## Table of substitution energy, change in volume per atom, density of states near the Fermi level and distance to the site's neighbours for lead-doped crystals

The data set covers 10 lead-doped crystals. Their substitution energy, change in volume per atom, density of states near the Fermi level and distance to the site's neighbours are computed values, from r2SCAN calculations run in the unnamed code.

| crystal | crystal structure | defect | substitution energy (eV) | change in volume (%) | DOS within 0.4 eV of the Fermi level (states/eV per atom) | mean distance to neighbours (Å) |
|---|---|---|---|---|---|---|
| Au5Sn | R32 | Pb-doped, cell of 24 atoms | 0.247 | 1.3 | 0.26 | 3.0377 |
| Sn | diamond | Pb-doped, cell of 32 atoms | 0.278 | 0.5 | 0.07 | 2.9012 |
| GaInSb2 | R3m | Pb-doped, cell of 32 atoms | 1.123 | 1.3 | 0.12 | 2.9258 |
| Al | I4/mmm | Pb-doped, cell of 36 atoms | 1.805 | 3.0 | 0.36 | 2.9657 |
| Ga2In2AsN3 | R3m | Pb-doped, cell of 32 atoms | 2.212 | 1.5 | 0.12 | 2.2994 |
| FeCo | CsCl type | Pb-doped, cell of 32 atoms | 2.520 | 3.1 | 0.41 | 2.5930 |
| Al3Pt2 | P-3m1 | Pb-doped, cell of 45 atoms | 2.584 | 1.6 | 0.17 | 2.9342 |
| NbN | NiAs type | Pb-doped, cell of 36 atoms | 6.561 | 2.5 | 0.24 | 2.4397 |
| NiSi2 | fluorite | Pb-doped, cell of 48 atoms | 6.743 | 5.4 | 0.33 | 2.7056 |
| WSi2 | I4/mmm | Pb-doped, cell of 48 atoms | 8.496 | 2.9 | 0.24 | 2.7953 |

Pb-doped FeCo has the highest density of states near the Fermi level of all entries, at 0.41 states/eV per atom. At the other end is Pb-doped Sn, with 0.07 states/eV per atom. As a rule, though not without exception, a higher density of states near the Fermi level is accompanied by a larger change in volume per atom in this set. One counter-example is Pb-doped Au5Sn, whose density of states near the Fermi level of 0.26 states/eV per atom is higher than the 0.17 states/eV per atom of Pb-doped Al3Pt2. Even so, its change in volume per atom is smaller, at 1.3 % compared with 1.6 %. The defects are treated as neutral. Atoms added or removed are taken from or returned to the pure elements.